The table lists Poisson's ratio, bulk modulus and elastic constant C11 for 6 crystals that contain erbium. All values were calculated with SevenNet-0 in SevenNet 0.13.0.

```
crystal	structure	Poisson's ratio	bulk modulus (GPa)	C11 (GPa)
LiErAg2	P4/mmm	0.34	52.5	78.9
ErHgSn	half-Heusler	0.46	61.7	66.2
ErAgSn	half-Heusler	0.38	72.7	92.9
ErMn2AlAs	I4mm	0.35	86.5	105.3
ErVC2	R-3m	0.31	193.6	293.5
ErTaC2	R-3m	0.28	194.5	310.6
```

The table shows a tendency. As the Poisson's ratio grows, the elastic constant C11 mostly falls. The tendency fails for ErAgSn and LiErAg2. The Poisson's ratio is 0.38 for ErAgSn and 0.34 for LiErAg2. The elastic constant C11 is 92.9 GPa for ErAgSn and 78.9 GPa for LiErAg2, so that of ErAgSn is higher. Of the crystals in the table, ErHgSn has the highest Poisson's ratio, at 0.46. The lowest Poisson's ratio belongs to ErTaC2, at 0.28.